### Calculated distance to the site's neighbours and change in volume per atom of point defects in crystals that contain oxygen

All entries in the table come from PBE calculations in VASP and give the distance to the site's neighbours and change in volume per atom of 20 point defects in crystals that contain oxygen.

| crystal | crystal structure | defect | mean distance to neighbours (Å) | change in volume (%) |
|---|---|---|---|---|
| LaCuSbO | P4/nmm | 25% Ge | 2.407 | −4.4 |
| Ta3NbO10 | Pm | 10% N | 1.945 | 0.7 |
| WMoO6 | P4cc | Nb-doped, cell of 32 atoms | 1.940 | 3.2 |
| Na2TaNbO6 | R3 | Pb-doped, cell of 30 atoms | 2.693 | 2.0 |
| Zn3CdO4 | R3m | 25% N | 2.055 | −1.2 |
| Fe2SiO4 | spinel | Al-doped, cell of 28 atoms | 1.796 | 1.0 |
| TiSiO4 | Cmmm | V-doped, cell of 24 atoms | 1.936 | −1.1 |
| ScSbO4 | Cmmm | Sn-doped, cell of 24 atoms | 2.106 | 1.8 |
| CaCu2O3 | Pmmn | Li-doped, cell of 24 atoms | 2.083 | −1.0 |
| YFe3B4O12 | R32 | 4.17% N | 1.452 | −0.4 |
| ZnSnO3 | R32 | Al-doped, cell of 40 atoms | 1.971 | −2.3 |
| NiN2O6 | Pa-3 | Si-doped, cell of 36 atoms | 1.573 | 3.0 |
| ZnGeO3 | R-3 | Ag-doped, cell of 40 atoms | 2.182 | 1.9 |
| TiVO4 | Cmmm | Al-doped, cell of 24 atoms | 1.920 | −2.3 |
| MgZnO2 | R-3m | Al-doped, cell of 28 atoms | 2.006 | 0.9 |
| ScTaSi2O8 | I-4m2 | 16.7% Al | 1.740 | 1.2 |
| TiO2 | P4_2/mnm | Cl-doped, cell of 24 atoms | 2.405 | 5.4 |
| Ba3Sr3Pb2O2 | P-4m2 | 16.7% Ca | 2.522 | −1.1 |
| SiO2 | P6_322 | Ge-doped, cell of 36 atoms | 1.742 | 0.6 |
| HfWO5 | Pm | 5% N, +2% biaxial strain in the (100) plane | 1.899 | 0.1 |

Within these crystals, the distance to the site's neighbours gives little guide to the change in volume per atom. Nb-doped WMoO6 and V-doped TiSiO4 have nearly the same distance to the site's neighbours, 1.940 Å and 1.936 Å, but their change in volume per atom differs clearly, 3.2 % against −1.1 %.